**Calculated volume per atom, formation energy and density of crystals of space group Pm**

The volume per atom, formation energy and density given here for 13 crystals of space group Pm are calculated values, obtained with PBEsol in GPAW. The mean atomic mass follows from the composition and is therefore not a calculated result.

\begin{tabular}{lrrrr}
\hline
crystal & volume per atom (Å³) & mean atomic mass (u) & formation energy (eV/atom) & density (g/cm³) \\
\hline
GePb2C & 21.617 & 124.76 & 0.592 & 9.6 \\
NbSiC2 & 11.808 & 36.25 & 0.073 & 5.1 \\
InAg7AuBi & 19.252 & 127.59 & 0.032 & 11.0 \\
Ge3SnSe4 & 22.999 & 81.56 & -0.290 & 5.9 \\
Ni8SiGe7 & 12.967 & 62.88 & -0.401 & 8.1 \\
Co2Ni2SiGe & 10.905 & 55.99 & -0.424 & 8.5 \\
ZrTa3Si3Ge & 15.843 & 98.87 & -0.512 & 10.4 \\
ZrPt7Si5Ge3 & 15.786 & 113.44 & -0.614 & 11.9 \\
NiPt2IrSi4 & 13.992 & 94.18 & -0.707 & 11.2 \\
Zn3Al2Si3N8 & 10.382 & 27.90 & -0.903 & 4.5 \\
Pb2SeSO6 & 15.024 & 62.14 & -1.199 & 6.9 \\
TaNbBi2O8 & 13.909 & 68.32 & -2.047 & 8.2 \\
HfSi2SnO8 & 10.085 & 40.11 & -2.538 & 6.6 \\
\hline
\end{tabular}

In most cases, the density is higher where the mean atomic mass is higher. One departure is seen for Ge3SnSe4, whose mean atomic mass of 81.56 u is higher than the 55.99 u of Co2Ni2SiGe, while its density of 5.9 g/cm³ is lower than the 8.5 g/cm³ of Co2Ni2SiGe. Although the atoms of Ge3SnSe4 are heavier on average than those of Co2Ni2SiGe, Ge3SnSe4 is the less dense of the two. This is because its atoms take up more room, with a volume per atom of 22.999 Å³ compared with 10.905 Å³. A further exception is formed by GePb2C and NiPt2IrSi4: GePb2C has the higher mean atomic mass of the two (124.76 u against 94.18 u), yet its density is lower than that of NiPt2IrSi4 (9.6 g/cm³ against 11.2 g/cm³). The lower density of GePb2C compared with NiPt2IrSi4, despite its heavier atoms, is explained by the greater volume per atom, 21.617 Å³ against 13.992 Å³. The density ranges from 4.5 g/cm³ for Zn3Al2Si3N8 to 11.9 g/cm³ for ZrPt7Si5Ge3.